## Selected crystals that contain indium: calculated formation energy and volume per atom

The 6 crystals that contain indium below are listed with their formation energy and volume per atom, computed by WC in Quantum ESPRESSO 7.5.

```
crystal           formation energy (eV/atom)  volume per atom (Å³)
ScInO3 (R-3)                          -2.618                  12.1
ZnIn2 (fluorite)                       0.037                  23.0
In2AuPd2 (P3m1)                       -0.410                  19.0
AlInAu6 (P4/mmm)                      -0.167                  17.3
NaIn2 (P6/mmm)                        -0.127                  25.9
In3Ni2 (P-3m1)                        -0.196                  17.3
```

NaIn2 has the largest volume per atom in the table, 25.9 Å³. The smallest is that of ScInO3, 12.1 Å³. The table shows a broad positive relation between volume per atom and formation energy: a larger volume per atom usually accompanies a higher formation energy. Counter to this, In2AuPd2 combines a larger volume per atom than AlInAu6 (19.0 Å³ against 17.3 Å³) with a lower formation energy (-0.410 eV/atom against -0.167 eV/atom).